## Calculated change in volume per atom, distance to the site's neighbours and maximum gap near the Fermi level of point defects in crystals that contain indium

The following values of change in volume per atom, distance to the site's neighbours and maximum gap near the Fermi level were computed for 8 point defects in crystals that contain indium. All calculations were performed with r2SCAN in VASP 6.6.1.

\begin{tabular}{lrrrrr}
\hline
crystal & crystal structure & defect & change in volume (\%) & mean distance to neighbours (Å) & max. gap near the Fermi level (eV) \\
\hline
AlGaInSb3 & Cm & Mg-doped, cell of 24 atoms & -0.788 & 2.78 & 0.47 \\
In8As5P3 & P2 & 6.25\% Sn & 1.080 & 2.67 & 0.26 \\
AlGaInAs3 & P3m1 & Hg-doped, cell of 24 atoms & 1.612 & 2.63 & 0.56 \\
In4SbP3 & P-43m & Si-doped, cell of 32 atoms & -1.621 & 2.54 & 0.45 \\
Sc4InN5 & Immm & 25\% Hf & -0.102 & 2.24 & 0.91 \\
InP & zinc blende & B-doped, cell of 32 atoms & -4.508 & 2.07 & 1.07 \\
Cs2InAgF6 & Fm-3m & 16.7\% O & -5.084 & 2.01 & 1.95 \\
Al5InN6 & P3m1 & O-doped, cell of 48 atoms & 0.496 & 1.98 & 1.32 \\
\hline
\end{tabular}

Of the crystals listed, Cs2InAgF6 with 16.7% O has the largest maximum gap near the Fermi level (1.95 eV), while In8As5P3 with 6.25% Sn has the smallest maximum gap near the Fermi level (0.26 eV). The maximum gap near the Fermi level and the distance to the site's neighbours are seen to move in opposite directions in most cases, so that crystals with a larger maximum gap near the Fermi level tend to show a smaller distance to the site's neighbours. Exceptions do occur. For Mg-doped AlGaInSb3, a maximum gap near the Fermi level of 0.47 eV is found together with a distance to the site's neighbours of 2.78 Å, and for In8As5P3 with 6.25% Sn, a maximum gap near the Fermi level of 0.26 eV together with a distance to the site's neighbours of 2.67 Å. Thus Mg-doped AlGaInSb3 has the larger maximum gap near the Fermi level, but its distance to the site's neighbours is larger.